Computed minimum optical phonon frequency and refractive index for crystals that contain strontium

Using PBEsol as implemented in VASP, we computed the minimum optical phonon frequency and refractive index of 14 crystals that contain strontium. The table below summarizes these values.

<table>
<tr><th>crystal</th><th>structure</th><th>min. optical phonon at Γ (cm⁻¹)</th><th>long-wavelength refractive index</th></tr>
<tr><td>BaSrTi2O6</td><td>I4mm</td><td>-68</td><td>2.50</td></tr>
<tr><td>BaSrTi2O6</td><td>Cm</td><td>96</td><td>2.49</td></tr>
<tr><td>SrMgSe2</td><td>R-3m</td><td>116</td><td>2.48</td></tr>
<tr><td>Sr2TaBiO6</td><td>R-3</td><td>47</td><td>2.35</td></tr>
<tr><td>SrTiO3</td><td>R-3</td><td>135</td><td>2.17</td></tr>
<tr><td>SrZrO3</td><td>P4/mbm</td><td>21</td><td>2.16</td></tr>
<tr><td>SrZrO3</td><td>Imma</td><td>70</td><td>2.16</td></tr>
<tr><td>BaSrHf2O6</td><td>Cmmm</td><td>20</td><td>2.14</td></tr>
<tr><td>SrCaH4</td><td>Pmc2_1</td><td>95</td><td>2.13</td></tr>
<tr><td>SrHfO3</td><td>Cmcm</td><td>-76</td><td>2.11</td></tr>
<tr><td>BaSrScSbO6</td><td>R3</td><td>-27</td><td>2.10</td></tr>
<tr><td>K2SrTa2O7</td><td>I4/mmm</td><td>68</td><td>2.05</td></tr>
<tr><td>SrC2</td><td>P-1</td><td>204</td><td>1.93</td></tr>
<tr><td>SrO</td><td>P6_3/mmc</td><td>125</td><td>1.85</td></tr>
</table>

Within this table, the minimum optical phonon frequency and the refractive index show no clear relation to each other. The refractive index ranges from 1.85 for SrO up to 2.50 for BaSrTi2O6 (I4mm). For the 3 crystals that contain titanium, the mean refractive index comes to 2.39, against 2.13 for all others. Imaginary phonon frequencies appear in the table as negative values. Where they occur, the structure cannot be regarded as stable in this form.